# Films with (100) faces: band gap, ionisation energy and electron affinity

For 11 films with (100) faces, the band gap, ionisation energy and electron affinity were calculated with HSE06. The calculations were run in the unnamed plane-wave code, and the results are collected in the table.

| crystal | crystal structure | film | band gap (eV) | ionisation energy (eV) | electron affinity (eV) |
|---|---|---|---|---|---|
| MgAg2GeTe4(100) | I-42m | 15.8 Å | 0.8 | 6.04 | 5.26 |
| Zn2GeSnAs4(100) | I-4 | 14.4 Å | 0.9 | 5.36 | 4.49 |
| LaBiTeO2(100) | I4mm | 6.1 Å | 0.7 | 4.76 | 4.05 |
| Cd2SiSnP4(100) | I-4 | 8.6 Å | 1.4 | 5.36 | 3.92 |
| ZnCd4Te4Se(100) | I-4m2 | 9.0 Å | 2.1 | 5.80 | 3.67 |
| Sn2Te5(100) | C2/m | 5.8 Å | 1.6 | 4.98 | 3.41 |
| BeAg2SnS4(100) | I-4 | 5.6 Å | 2.9 | 6.14 | 3.28 |
| MgSn2Pb2Se5(100) | Imm2 | 8.3 Å | 1.5 | 4.74 | 3.23 |
| Mg2ZnSe2S(100) | Cmc2_1 | 6.2 Å | 3.5 | 6.42 | 2.90 |
| Sr2ZnCu2S2O2(100) | I4/mmm | 4.0 Å | 1.1 | 2.72 | 1.62 |
| Ba2Cu2O3(100) | C2/m | 12.9 Å | 3.2 | 4.39 | 1.20 |

- For Mg2ZnSe2S(100), a band gap of 3.5 eV is calculated, which is the largest in the table. The smallest band gap is that of LaBiTeO2(100), 0.7 eV.
- A tendency can be seen for the band gap to be smaller in crystals whose electron affinity is larger.
- ZnCd4Te4Se(100) and Sr2ZnCu2S2O2(100) go against this. Although the electron affinity of ZnCd4Te4Se(100) (3.67 eV) is larger than that of Sr2ZnCu2S2O2(100) (1.62 eV), a larger band gap is obtained for ZnCd4Te4Se(100): 2.1 eV against 1.1 eV.